Scope: 15 crystals that contain germanium. Quantities: shear modulus, mean nearest-neighbour distance and bulk modulus. All were calculated with PET-MAD-S 1.6 in UPET.

```json
[
  {"crystal": "WMoSi3Ge", "structure": "Amm2", "shear modulus (GPa)": 161.7, "mean nearest-neighbour distance (Å)": 2.5938, "bulk modulus (GPa)": 191},
  {"crystal": "WMoSi3Ge", "structure": "Pm", "shear modulus (GPa)": 168.8, "mean nearest-neighbour distance (Å)": 2.5825, "bulk modulus (GPa)": 188},
  {"crystal": "PdRuSiGe", "structure": "P2_1", "shear modulus (GPa)": 74.3, "mean nearest-neighbour distance (Å)": 2.4714, "bulk modulus (GPa)": 181},
  {"crystal": "Ti8Si5Ge3", "structure": "P2/m", "shear modulus (GPa)": 35.7, "mean nearest-neighbour distance (Å)": 2.5988, "bulk modulus (GPa)": 124},
  {"crystal": "Ge3Sn3N8", "structure": "P-6", "shear modulus (GPa)": 54.0, "mean nearest-neighbour distance (Å)": 1.8957, "bulk modulus (GPa)": 112},
  {"crystal": "ZrPtGe", "structure": "P-43m", "shear modulus (GPa)": 29.7, "mean nearest-neighbour distance (Å)": 2.7007, "bulk modulus (GPa)": 105},
  {"crystal": "Si10Ge5Pb", "structure": "P1", "shear modulus (GPa)": 45.2, "mean nearest-neighbour distance (Å)": 2.3835, "bulk modulus (GPa)": 76},
  {"crystal": "Si21GeSn2", "structure": "Cmm2", "shear modulus (GPa)": 39.5, "mean nearest-neighbour distance (Å)": 2.3728, "bulk modulus (GPa)": 75},
  {"crystal": "CdCu2GeS4", "structure": "P1", "shear modulus (GPa)": 26.4, "mean nearest-neighbour distance (Å)": 2.2948, "bulk modulus (GPa)": 70},
  {"crystal": "TiSi2Ge4Sn", "structure": "P222_1", "shear modulus (GPa)": 20.7, "mean nearest-neighbour distance (Å)": 2.4620, "bulk modulus (GPa)": 65},
  {"crystal": "Ge4Sn", "structure": "Imm2", "shear modulus (GPa)": 32.0, "mean nearest-neighbour distance (Å)": 2.4965, "bulk modulus (GPa)": 55},
  {"crystal": "Ca2Cd6SiGe", "structure": "P4mm", "shear modulus (GPa)": 16.8, "mean nearest-neighbour distance (Å)": 2.7887, "bulk modulus (GPa)": 51},
  {"crystal": "GeSn2Te2Se", "structure": "P-3m1", "shear modulus (GPa)": 26.0, "mean nearest-neighbour distance (Å)": 3.0124, "bulk modulus (GPa)": 43},
  {"crystal": "Ge7Se5S2", "structure": "C2/m", "shear modulus (GPa)": 31.0, "mean nearest-neighbour distance (Å)": 2.6783, "bulk modulus (GPa)": 40},
  {"crystal": "Li2GeSe2S", "structure": "Cc", "shear modulus (GPa)": 14.5, "mean nearest-neighbour distance (Å)": 2.3688, "bulk modulus (GPa)": 32}
]
```

The shear modulus of WMoSi3Ge (Pm) is the highest in the set (168.8 GPa). The shear modulus of Li2GeSe2S is the lowest (14.5 GPa). In most cases, a higher bulk modulus goes with a higher shear modulus. TiSi2Ge4Sn and Ge7Se5S2 go against this. TiSi2Ge4Sn has the higher bulk modulus (65 GPa against 40 GPa), yet its shear modulus is lower: 20.7 GPa against 31.0 GPa.

Caveat: a calculated result does not mean the crystal can be made. Some of these crystals exist only on paper.